### Computed degree of spin polarisation near the Fermi level, Young's modulus and Poisson's ratio for crystals of space group Fm-3m

So we have 7 crystals of space group Fm-3m. For each, the table shows the degree of spin polarisation near the Fermi level, Young's modulus and Poisson's ratio, calculated with PBE. The code was the unnamed code.

```json
[
  {"crystal": "Fe8CN", "degree of spin polarisation (%)": 30.8, "Young's modulus (GPa)": 64.01, "Poisson's ratio": 0.38},
  {"crystal": "Fe3Sn", "degree of spin polarisation (%)": 44.5, "Young's modulus (GPa)": 106.34, "Poisson's ratio": 0.38},
  {"crystal": "Cs2MoCl6", "degree of spin polarisation (%)": 100.0, "Young's modulus (GPa)": 9.30, "Poisson's ratio": 0.32},
  {"crystal": "Ba2NaRuO6", "degree of spin polarisation (%)": 51.1, "Young's modulus (GPa)": 105.62, "Poisson's ratio": 0.28},
  {"crystal": "KHf2TiO6", "degree of spin polarisation (%)": 94.6, "Young's modulus (GPa)": 207.26, "Poisson's ratio": 0.28},
  {"crystal": "CaLaFe2O6", "degree of spin polarisation (%)": 50.7, "Young's modulus (GPa)": 221.64, "Poisson's ratio": 0.28},
  {"crystal": "Sr2HfFeO6", "degree of spin polarisation (%)": 100.0, "Young's modulus (GPa)": 241.36, "Poisson's ratio": 0.26}
]
```

- The Poisson's ratio and the degree of spin polarisation near the Fermi level mostly pull in opposite directions. The crystals with the higher Poisson's ratio tend to have the lower degree of spin polarisation near the Fermi level.
- The trend isn't perfect. Compare Cs2MoCl6 with Ba2NaRuO6. Poisson's ratio: 0.32 and 0.28. Degree of spin polarisation near the Fermi level: 100.0 % and 51.1 %. So Cs2MoCl6 has the higher Poisson's ratio, but its degree of spin polarisation near the Fermi level is higher.
- There are 4 crystals here that contain iron. On average their degree of spin polarisation near the Fermi level is 56.5 %, against 81.9 % for the remaining ones.

A caveat. Not all of these crystals may be makeable. This kind of calculation does not say. Some are known only on paper.